The mean nearest-neighbour distance and density of crystals that contain aluminium

For 10 crystals that contain aluminium, the mean nearest-neighbour distance and density were calculated with PET-OMat-S, using UPET. The table collects the results. No calculation enters the mean atomic mass, which is fixed by the formula of each crystal.

| crystal | structure | mean nearest-neighbour distance (Å) | density (g/cm³) | mean atomic mass (u) |
|---|---|---|---|---|
| Al3B5N8 | C2 | 1.538 | 2.9 | 15 |
| LaLuAl2O6 | P4/mmm | 2.012 | 7.3 | 46 |
| AlB3P4 | Amm2 | 2.030 | 2.7 | 23 |
| Al6AsP2N3 | P31m | 2.046 | 3.0 | 28 |
| Al2CS | P3m1 | 2.047 | 2.6 | 25 |
| AlInAsN | Pmm2 | 2.156 | 5.1 | 58 |
| Nb2AlC | R3m | 2.365 | 6.3 | 56 |
| Al2Ga3In3P8 | C2 | 2.416 | 3.9 | 53 |
| Al2CoPtRu2 | P4mm | 2.551 | 10.4 | 85 |
| HfAlCu | half-Heusler | 2.592 | 8.3 | 90 |

The mean nearest-neighbour distance and the mean atomic mass tend to rise together: a larger mean nearest-neighbour distance usually comes with a higher mean atomic mass. The tendency does not hold for Al2CS and LaLuAl2O6. The mean nearest-neighbour distance of Al2CS is larger (2.047 Å against 2.012 Å), but its mean atomic mass is lower (25 u against 46 u).